Table: density and volume per atom of crystals that contain lithium

This table collects calculated density and volume per atom for 7 crystals that contain lithium. The calculations used PBE+D3(BJ) and were carried out in the unnamed plane-wave code. The column for mean atomic mass is derived from the formula of each crystal and involves no calculation.

```
crystal	density (g/cm³)	volume per atom (Å³)	mean atomic mass (u)
LiH (rock salt)	0.9	7.3	4.0
LiP2 (Cmce)	2.5	15.0	23.0
LiNbO3 (R-3)	4.4	11.1	29.6
Li2SnF3 (P3m1)	4.5	11.7	31.6
LiNbO3 (R3c)	4.7	10.6	29.6
LiSe6 (P6/mmm)	4.7	24.4	68.7
LiSe2 (fluorite)	4.9	18.7	55.0
```

There is a positive tendency: where the density is higher, the mean atomic mass is usually higher. Compare LiNbO3 (R3c) and Li2SnF3: the density is 4.7 g/cm³ for LiNbO3 (R3c) and 4.5 g/cm³ for Li2SnF3, so LiNbO3 (R3c) has the higher density. Its mean atomic mass is nevertheless lower, at 29.6 u against 31.6 u. The lower density of Li2SnF3 compared with LiNbO3 (R3c) comes from looser packing, not lighter atoms. The volume per atom is 11.7 Å³ for Li2SnF3 and 10.6 Å³ for LiNbO3 (R3c), while the mean atomic mass of Li2SnF3 is the higher. The largest and smallest values of density are found for LiSe2 (4.9 g/cm³) and LiH (0.9 g/cm³) respectively.